For 10 crystals that contain carbon, the densities of states near the Fermi level were calculated at the rSCAN level using VASP 6.6.1. The results are collected in the following table. Structural relaxation was carried out separately, with PBEsol, prior to these calculations. The mean atomic mass follows from the formula alone and is not computed.

```
crystal,structure,mean atomic mass (u),DOS within 0.2 eV of the Fermi level (states/eV per atom)
K6SeC,R-3m,40.70,0.756
Ti4WC5,R-3m,43.54,0.212
Ti2Mo2CN,Cmmm,52.28,0.680
SnGeSiC,R3m,57.86,0.024
SnGeSiC,P3m1,57.86,0.041
TaSiC2,Pmm2,58.26,0.303
ZrTiW3C5,R3m,75.07,0.415
Hf2Mo2CN,Cmmm,95.82,0.568
Hf4CN3,Cmmm,96.00,0.231
HfWSiC,R3m,100.61,0.354
```

The density of states near the Fermi level ranges from 0.024 states/eV per atom for SnGeSiC (R3m) to 0.756 states/eV per atom for K6SeC. Within this set, the mean atomic mass does not follow the density of states near the Fermi level in any clear way. The mean density of states near the Fermi level is 0.180 states/eV per atom over the 4 crystals that contain silicon and 0.477 states/eV per atom over the rest.